Band gaps: values for crystals that contain oxygen

The following entries cover 20 crystals that contain oxygen. Their band gaps are calculated values, obtained with WC in SIESTA 5.4.2. The calculations start from structures relaxed beforehand with PBE. The mean atomic mass is not a calculated result but follows directly from the formula.

```
crystal             band gap (eV)  mean atomic mass (u)
InCuO2 (R3m)                 0.00                 52.59
GeSn3O8 (Cmmm)               0.24                 46.40
ZnAlInO4 (R3m)               1.79                 38.74
ZrHfNb2O8 (C2/m)             0.00                 48.63
ZnPt3O6 (Cmmm)               0.23                 74.66
LuAlBi2O6 (P4/mmm)           0.00                 71.59
Zn2CdSnO4 (Amm2)             0.29                 53.23
Ta2O5 (Pmmn)                 2.09                 63.13
SrTi2PbO6 (P4/mmm)           1.81                 48.65
K2Nb2Se3O3 (R3m)             0.00                 54.89
LaTaPb2O6 (R-3)              2.72                 83.03
SrSc2TiO6 (R32)              2.24                 32.14
Lu4NbAlO10 (Cc)              3.44                 61.23
ZrGeO4 (P4/nbm)              3.36                 37.98
Ba2ZrTiO6 (Fm-3m)            2.21                 50.97
LaClO (P4/nmm)               4.11                 63.45
ZrTaNbO6 (P3m1)              0.00                 51.23
LiTi2BiO6 (P4/mmm)           1.95                 40.76
TiVO4 (I-4m2)                0.00                 27.13
BaNaHfBiO6 (F-43m)           0.95                 64.38
```

Across the table, the band gap does not follow the mean atomic mass in any evident way. Close agreement in mean atomic mass between Ta2O5 and LaClO (63.13 u against 63.45 u) is not matched in band gap, where the values are 2.09 eV and 4.11 eV.